## Density of states near the Fermi level and outward shift of the neighbours across point defects in crystals that contain palladium

The table below lists 6 point defects in crystals that contain palladium with their density of states near the Fermi level and outward shift of the neighbours, all calculated with PBEsol in the unnamed plane-wave code.

```
crystal,crystal structure,defect,DOS within 0.4 eV of the Fermi level (states/eV per atom),mean outward shift of neighbours (Å)
LuInPd,P-62m,"Pd vacancy (next to 6 In and 3 Lu), cell of 26 atoms",0.56,-0.088
PdGe,Pnma,"Pd vacancy, cell of 31 atoms",0.29,-0.070
Cu2AuPd6Sn3,Pmmm,"Cu-on-Sn antisite (next to 2 Au, 2 Cu and 8 Pd), cell of 24 atoms",0.34,-0.048
PdPt5Si5Ge,P4mm,"Pt vacancy (site 5 of 5), cell of 47 atoms",0.21,-0.043
Pd4Mo,R-3m,"Pd vacancy (next to 12 Pd), cell of 34 atoms",1.14,-0.027
LiMnPd2,Heusler,"Mn-on-Pd antisite, cell of 32 atoms",0.41,0.047
```

The Mn-on-Pd antisite in LiMnPd2 has the largest outward shift of the neighbours of the table, 0.047 Å. At the other end is the Pd vacancy in LuInPd, with −0.088 Å. The outward shift of the neighbours does not follow the density of states near the Fermi level in any clear way across this table.